## Density of states near the Fermi level and outward shift of the neighbours of point defects in crystals that contain carbon

This entry collects calculated values of the density of states near the Fermi level and outward shift of the neighbours for 10 point defects in crystals that contain carbon. All calculations were carried out in the unnamed code at the r2SCAN level.

```
crystal      crystal structure                                               defect  DOS within 0.4 eV of the Fermi level (states/eV per atom)  mean outward shift of neighbours (Å)
WSiC2                      R3m                         Si vacancy, cell of 27 atoms                                                       0.34                                 0.306
Zr2Nb3SiCN3                 Cm           Nb vacancy (6-fold site), cell of 29 atoms                                                       0.36                                 0.239
MoSiC2                    P3m1           Si vacancy (site 1 of 2), cell of 31 atoms                                                       0.40                                 0.197
ZnAl3C3                    R3m                         Zn vacancy, cell of 27 atoms                                                       0.44                                 0.108
Hf4CN2                   I-4m2            N vacancy (site 1 of 2), cell of 34 atoms                                                       0.46                                 0.056
Hf2CO                     R-3m                          O vacancy, cell of 27 atoms                                                       0.28                                -0.031
Hf3W3C5                     Cm     W-on-Hf antisite (site 2 of 2), cell of 33 atoms                                                       0.35                                -0.031
Si3Ge2SnC2                P3m1  C vacancy (next to 3 Si and 1 Sn), cell of 31 atoms                                                       0.17                                -0.054
TaSi4C5                    R3m            C vacancy (site 2 of 5), cell of 39 atoms                                                       0.16                                -0.135
Si9GeC4                     Cm            C vacancy (site 4 of 4), cell of 41 atoms                                                       0.16                                -0.223
```

Among the crystals listed, the Si vacancy in WSiC2 has the largest outward shift of the neighbours, at 0.306 Å, and the C vacancy in Si9GeC4 the smallest, at -0.223 Å. A tendency can be seen for the density of states near the Fermi level to be higher in those crystals whose outward shift of the neighbours is larger. The tendency does not hold for the Si vacancy in WSiC2 and the N vacancy in Hf4CN2. With an outward shift of the neighbours of 0.306 Å, the Si vacancy in WSiC2 exceeds the N vacancy in Hf4CN2 (0.056 Å) in this respect, but its density of states near the Fermi level of 0.34 states/eV per atom is lower than that of the N vacancy in Hf4CN2, which is 0.46 states/eV per atom.